## Results for crystals of two elements: Debye temperature and maximum zone-centre phonon frequency without LO shift

The 9 crystals of two elements in the following table were each treated with PBEsol in VASP, and the table shows the calculated Debye temperature and maximum zone-centre phonon frequency without LO shift.

```
crystal            elastic Debye temperature (K)  max. phonon at Γ, no LO shift (cm⁻¹)
CuCl (rock salt)                           188.6                                  52.8
LaSb (rock salt)                           225.0                                 126.5
YGa3 (Cu3Au type)                          320.8                                 211.7
WS3 (P6/mmm)                               344.1                                 467.5
InRu (CsCl type)                           355.1                                 203.4
Pt2W (Immm)                                367.9                                 189.7
Ta3Be2 (P4/mbm)                            394.5                                 676.3
ScN (P6_3/mmc)                             615.6                                 501.8
Si7C (Amm2)                                636.5                                 625.9
```

Crystals with a higher maximum zone-centre phonon frequency without LO shift tend to have a higher Debye temperature as well, although the trend is not perfect. YGa3 and Pt2W go against this tendency. The maximum zone-centre phonon frequency without LO shift is higher for YGa3 (211.7 cm⁻¹) than for Pt2W (189.7 cm⁻¹), whereas the Debye temperature of YGa3, 320.8 K, is lower than that of Pt2W, 367.9 K. At the top of the range for maximum zone-centre phonon frequency without LO shift is Ta3Be2, with 676.3 cm⁻¹. At the bottom is CuCl, with 52.8 cm⁻¹.